**Computed density of states near the Fermi level and Fermi velocity of crystals of two elements**

We ran rSCAN calculations in VASP on 12 crystals of two elements, and the table shows the resulting density of states near the Fermi level and Fermi velocity. The geometries were taken from an earlier relaxation with PBEsol. The mean atomic mass in the table was not calculated but simply worked out from each formula.

| crystal | DOS within 0.2 eV of the Fermi level (states/eV per atom) | mean Fermi velocity (×10⁵ m/s) | mean atomic mass (u) |
|---|---|---|---|
| MgPt (WC type) | 0.43 | 8.6 | 110 |
| SiSn (I-4m2) | 0.37 | 13.1 | 73 |
| YAg2 (I4/mmm) | 0.38 | 6.1 | 102 |
| FeCo (CsCl type) | 0.39 | 6.1 | 57 |
| InAu (R-3m) | 0.33 | 13.5 | 156 |
| Ru2Mo (CdI2 type) | 0.92 | 4.1 | 99 |
| VNi3 (I4/mmm) | 0.62 | 2.9 | 57 |
| Ge2Sn (antifluorite) | 0.57 | 10.6 | 88 |
| Cu3Pd (Cu3Au type) | 0.35 | 7.4 | 74 |
| AuSn (NiAs type) | 0.30 | 12.0 | 158 |
| GdZn (CsCl type) | 0.67 | 4.5 | 111 |
| PtSi (I-4m2) | 0.43 | 8.1 | 112 |

On the whole, the density of states near the Fermi level runs against the Fermi velocity: where the Fermi velocity is higher, the density of states near the Fermi level tends to be lower. Ge2Sn and YAg2 break the pattern: Ge2Sn has the higher Fermi velocity of the two (10.6 ×10⁵ m/s versus 6.1 ×10⁵ m/s), and still its density of states near the Fermi level (0.57 states/eV per atom) is higher than that of YAg2 (0.38 states/eV per atom). MgPt and Cu3Pd also go against the tendency. The Fermi velocity of MgPt is higher at 8.6 ×10⁵ m/s, compared with 7.4 ×10⁵ m/s for Cu3Pd, but its density of states near the Fermi level is higher, 0.43 states/eV per atom against 0.35 states/eV per atom. The 3 crystals that contain tin have a mean Fermi velocity of 11.9 ×10⁵ m/s, while the others average 6.8 ×10⁵ m/s. InAu shows the highest Fermi velocity in this set, 13.5 ×10⁵ m/s, and VNi3 the lowest, 2.9 ×10⁵ m/s.